Calculated distance to the site's neighbours, substitution energy and change in volume per atom of point defects in crystals that contain palladium

The distance to the site's neighbours, substitution energy and change in volume per atom of the 12 point defects in crystals that contain palladium in the following table are calculated values, obtained with PET-OMAD-S as implemented in UPET.

```
crystal       crystal structure                      defect  mean distance to neighbours (Å)  substitution energy (eV)  change in volume (%)
Ni3Pd2Pt3Si4                 Pm  As-doped, cell of 24 atoms                            2.466                       1.5                  1.78
NiPdSi                    P-62m  Sb-doped, cell of 27 atoms                            2.497                       2.1                  3.33
PdSbS                     P2_13  Sn-doped, cell of 24 atoms                            2.617                      −0.4                 −0.39
PdIr2                    I4/mmm  Ag-doped, cell of 27 atoms                            2.731                       1.1                  0.50
PdSb                  NiAs type  Sn-doped, cell of 32 atoms                            2.744                      −0.2                 −0.16
ZrPdSn             half-Heusler  In-doped, cell of 24 atoms                            2.747                       0.8                  0.11
Pd                          fcc  Ag-doped, cell of 27 atoms                            2.748                       0.0                  0.40
Ti3Pd5                   P4/mmm  Au-doped, cell of 32 atoms                            2.752                       0.1                  0.45
In3Pd2                    P-3m1  Pb-doped, cell of 30 atoms                            2.803                       0.9                  0.95
ScTaPd6                  P4/mmm  Zr-doped, cell of 32 atoms                            2.803                       0.5                  0.27
SrGa2CdPd                  Cmme  Au-doped, cell of 30 atoms                            2.910                      −0.4                 −0.99
PdPb2                    I4/mcm  Ga-doped, cell of 24 atoms                            3.323                      −0.1                 −1.61
```

In general, a larger change in volume per atom goes along with a higher substitution energy in this set. Sn-doped PdSbS and Ga-doped PdPb2 go against this: Sn-doped PdSbS has the larger change in volume per atom of the two (−0.39 % against −1.61 %), yet its substitution energy is lower (−0.4 eV against −0.1 eV).

The energies listed are for neutral defects, where atoms are exchanged with the pure elements.